### Computed formation energy, mean nearest-neighbour distance and density of crystals of space group I4/mmm that contain sulfur

Below you will find formation energy, mean nearest-neighbour distance and density of 8 crystals of space group I4/mmm that contain sulfur. The numbers come from PET-OMat-S calculations run in UPET 0.3.1. The average atomic mass needs no calculation of this kind, since the formula fixes it.

| crystal | formation energy (eV/atom) | mean nearest-neighbour distance (Å) | mean atomic mass (u) | density (g/cm³) |
|---|---|---|---|---|
| ScCu2PS2 | -0.50 | 2.42 | 44.5 | 3.990 |
| KNi2S2 | -0.59 | 2.46 | 44.1 | 4.041 |
| CdGe4S5 | -0.27 | 2.67 | 56.3 | 4.607 |
| Ge3SeS2 | -0.19 | 2.70 | 60.2 | 4.747 |
| Ba2ZrS4 | -1.91 | 2.70 | 70.6 | 4.135 |
| Cd2Sn2PbS5 | -0.46 | 2.73 | 83.0 | 5.766 |
| Sn3SeS2 | -0.42 | 2.91 | 83.2 | 5.332 |
| Pb3SeS2 | -0.55 | 3.00 | 127.4 | 7.532 |

The largest mean nearest-neighbour distance in the table belongs to Pb3SeS2, at 3.00 Å, and the smallest to ScCu2PS2, at 2.42 Å. In most cases a larger mean nearest-neighbour distance goes along with a higher mean atomic mass. KNi2S2 and ScCu2PS2 are a case where it does not hold. KNi2S2 has 2.46 Å for mean nearest-neighbour distance and ScCu2PS2 has 2.42 Å, yet the mean atomic mass of KNi2S2 is lower, at 44.1 u against 44.5 u. In Ge3SeS2 2.70 Å, Sn3SeS2 2.91 Å, Pb3SeS2 3.00 Å, where only one element changes down a group, the mean nearest-neighbour distance increases step by step.